Calculated net spin moment per atom, minimum optical phonon frequency, density and maximum zone-centre phonon frequency without LO shift of crystals of two elements

Using VASP, PBEsol calculations were carried out for 6 crystals of two elements. The table holds their calculated net spin moment per atom, minimum optical phonon frequency, density and maximum zone-centre phonon frequency without LO shift.

| crystal | structure | net moment per atom (μB) | min. optical phonon at Γ (cm⁻¹) | density (g/cm³) | max. phonon at Γ, no LO shift (cm⁻¹) |
|---|---|---|---|---|---|
| MnBi | NiAs type | 1.700 | 90.85 | 10.074 | 215.8 |
| CoSe2 | Pa-3 | 0.000 | 102.99 | 7.652 | 265.9 |
| Co3Pd | Cu3Au type | 1.379 | 103.80 | 10.179 | 242.9 |
| Ag2Ru | antifluorite | 0.619 | 136.13 | 9.243 | 191.7 |
| TiCl2 | fluorite | 0.667 | 193.06 | 3.441 | 255.8 |
| CoO | P4_2/mmc | 0.228 | 198.83 | 6.772 | 624.2 |

Crystals with a higher density mostly had a lower minimum optical phonon frequency. An exception appeared between Co3Pd and MnBi. The density was 10.179 g/cm³ for Co3Pd and 10.074 g/cm³ for MnBi, but the minimum optical phonon frequency was 103.80 cm⁻¹ and 90.85 cm⁻¹, so the minimum optical phonon frequency of Co3Pd was higher.